Point defects in crystals that contain zinc and their defect formation energy and gap between filled and empty levels

This table holds calculated values for 18 point defects in crystals that contain zinc. It gives their defect formation energy and gap between filled and empty levels. PBEsol in VASP was used.

| crystal | crystal structure | defect | defect formation energy (eV) | gap between filled and empty levels (eV) |
|---|---|---|---|---|
| ZnSiAs2 | I-42d | As-on-Zn antisite, cell of 32 atoms | 2.516 | 0.00 |
| ScZnInO4 | R3m | Zn-on-In antisite, cell of 28 atoms | 2.764 | 0.00 |
| Zn4HgSe2S3 | R3m | Se-on-S antisite (site 3 of 3), cell of 30 atoms | 0.249 | 0.22 |
| HgZnTe2 | R3m | Te-on-Zn antisite, cell of 28 atoms | 2.183 | 0.34 |
| MgZn2CdO4 | P3m1 | O vacancy (next to 3 Mg and 1 Zn), cell of 31 atoms | 5.204 | 0.49 |
| K3ZnH5 | I4/mcm | Zn vacancy, cell of 35 atoms | 3.198 | 0.64 |
| ZnH8Br2N4 | C2/m | N-on-Br antisite, cell of 30 atoms | 5.990 | 0.97 |
| Zn2CdSeS2 | Imm2 | Cd-on-Zn antisite (next to 4 S), cell of 30 atoms | 0.376 | 1.16 |
| CaZnO2 | P3m1 | Zn-on-Ca antisite (site 1 of 3), cell of 36 atoms | 2.523 | 1.39 |
| Zn3SeS2 | R3m | S vacancy (site 4 of 4), cell of 35 atoms | 3.753 | 1.41 |
| Zn3CdSe2S2 | P3m1 | Se vacancy (next to 3 Cd and 1 Zn), cell of 31 atoms | 1.529 | 1.45 |
| Mg5ZnO6 | Cmmm | O vacancy (site 4 of 4), cell of 23 atoms | 5.656 | 1.52 |
| Zn6SeS5 | P3m1 | S vacancy (site 2 of 5), cell of 35 atoms | 3.653 | 1.53 |
| Zn2SeS | P-4m2 | Se-on-S antisite, −0.8% biaxial strain in the (001) plane, cell of 32 atoms | 0.308 | 1.55 |
| ZnO | P4_2/mnm | O vacancy, +3% biaxial strain in the (001) plane, cell of 31 atoms | 3.909 | 1.57 |
| Mg3Zn2O5 | C2/m | O vacancy (next to 2 Mg and 4 Zn), cell of 29 atoms | 4.949 | 1.98 |
| MgZn3O4 | Pm | O vacancy (site 4 of 4), cell of 31 atoms | 4.298 | 2.04 |
| ZnBeSe2 | P3m1 | Be-on-Zn antisite, cell of 36 atoms | -0.365 | 2.28 |

The defect formation energy and the gap between filled and empty levels show no clear relation in this table. The mean defect formation energy is 5.027 eV for the crystals that contain magnesium. There are 4 of them. The mean for all other crystals is 2.328 eV. For the As-on-Zn antisite in ZnSiAs2, the defect formation energy is 2.516 eV and the gap between filled and empty levels is 0.00 eV. For the Zn-on-Ca antisite in CaZnO2, they are 2.523 eV and 1.39 eV. So the defect formation energy matches closely, but the gap between filled and empty levels clearly differs. The largest value of the defect formation energy is 5.990 eV, for the N-on-Br antisite in ZnH8Br2N4. The smallest is -0.365 eV, for the Be-on-Zn antisite in ZnBeSe2. The defects are neutral. Their energies are for atoms exchanged with the pure elements.